## Crystals that contain hafnium: computed volume per atom and density

The table below lists volume per atom and density for 10 crystals that contain hafnium, all calculated with LDA in SIESTA.

| crystal | structure | volume per atom (Å³) | density (g/cm³) |
|---|---|---|---|
| HfW3Mo2N6 | P-3m1 | 9.98 | 13.95 |
| HfH2 | fluorite | 8.33 | 12.00 |
| HfWO4 | P4/nmm | 9.97 | 11.84 |
| Hf4Al2CN | P-3m1 | 15.42 | 10.68 |
| Zr4HfN5 | I4/m | 11.54 | 8.82 |
| HfTe5 | Cmcm | 31.69 | 7.13 |
| HfV3O8 | C2/m | 10.08 | 6.31 |
| ZrHfS4 | P-3m1 | 20.75 | 5.31 |
| HfGeSn2P4 | Cm | 24.62 | 5.16 |
| HfSnO4 | F-43m | 29.03 | 3.44 |

The largest volume per atom in the table belongs to HfTe5, at 31.69 Å³, and the smallest to HfH2, at 8.33 Å³. Sorting by density mostly sorts by volume per atom in reverse: crystals with a higher density generally show a smaller volume per atom.

Hf4Al2CN and HfV3O8 are a case where it does not hold. Hf4Al2CN has 10.68 g/cm³ for density and HfV3O8 has 6.31 g/cm³, yet the volume per atom of Hf4Al2CN is larger, at 15.42 Å³ against 10.08 Å³. Hf4Al2CN has the larger volume per atom, yet it is the denser of the two. The reason is that its atoms are heavier on average, 99.24 u against 38.28 u for HfV3O8. One thing to remember: with LDA, volumes are usually a bit smaller than measured, and densities a bit higher.